A table of sheets that contain sulfur with effective hole mass and ionisation energy

We ran PBE in CP2K 2026.2 on 10 sheets that contain sulfur. What came out is the effective hole mass and ionisation energy you see in the table.

```
crystal      hole mass (mₑ)  ionisation energy (eV)
ReMoS4                 1.04                    4.54
BiSb3Te4SeS            0.56                    5.16
LaBiS2O                0.10                    5.28
LaBiSeSO               0.10                    5.30
WSeS                   0.44                    5.33
PtSnSe3S               0.45                    5.49
ZrTiPt2S8              0.65                    6.04
HfTiS4                 0.20                    6.22
ZrHf2TiS8              0.24                    6.38
GeSn3S8                0.44                    6.96
```

In this set of crystals, the effective hole mass and the ionisation energy don't show a clear connection.